Mean nearest-neighbour distance and density calculated for crystals of four elements

Using the unnamed code with r2SCAN, we computed the mean nearest-neighbour distance and density of 9 crystals of four elements. The results are listed in the table. The mean atomic mass was not calculated in the runs. It was worked out from the chemical formula.

| crystal | structure | mean nearest-neighbour distance (Å) | density (g/cm³) | mean atomic mass (u) |
|---|---|---|---|---|
| LuScV2O8 | I-4m2 | 1.79 | 5.1 | 37 |
| LuYSc2O6 | P4/mmm | 2.15 | 5.9 | 45 |
| Ba2TiPbO6 | Fm-3m | 2.18 | 7.4 | 63 |
| ZrHfCd2O6 | Fm-3m | 2.21 | 7.2 | 59 |
| Ti2Fe4SnC | P4/mmm | 2.44 | 8.0 | 56 |
| Cd2Ge2As3P | C2 | 2.44 | 5.3 | 78 |
| ZnBe2CdTe4 | Cm | 2.52 | 5.5 | 88 |
| Al4NiCuPt2 | Amm2 | 2.55 | 9.6 | 78 |
| La2ZnCu2Sn | Pc | 2.66 | 7.1 | 98 |

Crystals with a higher mean atomic mass tended to have a larger mean nearest-neighbour distance as well. The trend was broken by Ba2TiPbO6 and Ti2Fe4SnC: although the mean atomic mass of Ba2TiPbO6 (63 u) was higher than that of Ti2Fe4SnC (56 u), its mean nearest-neighbour distance (2.18 Å) was smaller than that of Ti2Fe4SnC (2.44 Å). At the top end, the mean nearest-neighbour distance of La2ZnCu2Sn was 2.66 Å. At the bottom end was LuScV2O8, with a mean nearest-neighbour distance of 1.79 Å.